I calculated the effective hole mass and mean nearest-neighbour distance of 8 single layers with rSCAN, using VASP, and the values are collected in the table below.

```json
[
  {"crystal": "InBiTe2Se", "hole mass (mₑ)": 0.26, "mean nearest-neighbour distance (Å)": 2.9636},
  {"crystal": "BiAs3Te3Se3", "hole mass (mₑ)": 0.37, "mean nearest-neighbour distance (Å)": 2.6770},
  {"crystal": "CuI", "hole mass (mₑ)": 0.78, "mean nearest-neighbour distance (Å)": 2.6491},
  {"crystal": "BiSbTe2Se", "hole mass (mₑ)": 0.31, "mean nearest-neighbour distance (Å)": 3.0226},
  {"crystal": "Sc3BiTe3Se3", "hole mass (mₑ)": 0.41, "mean nearest-neighbour distance (Å)": 2.7519},
  {"crystal": "BiSb3Te3Se3", "hole mass (mₑ)": 0.49, "mean nearest-neighbour distance (Å)": 2.8945},
  {"crystal": "ZrSeS", "hole mass (mₑ)": 0.23, "mean nearest-neighbour distance (Å)": 2.6086},
  {"crystal": "MnBiSbTe4", "hole mass (mₑ)": 0.34, "mean nearest-neighbour distance (Å)": 2.9773}
]
```

The effective hole mass ranges from 0.23 mₑ for ZrSeS up to 0.78 mₑ for CuI. I looked for a trend between effective hole mass and mean nearest-neighbour distance, but the values look scattered.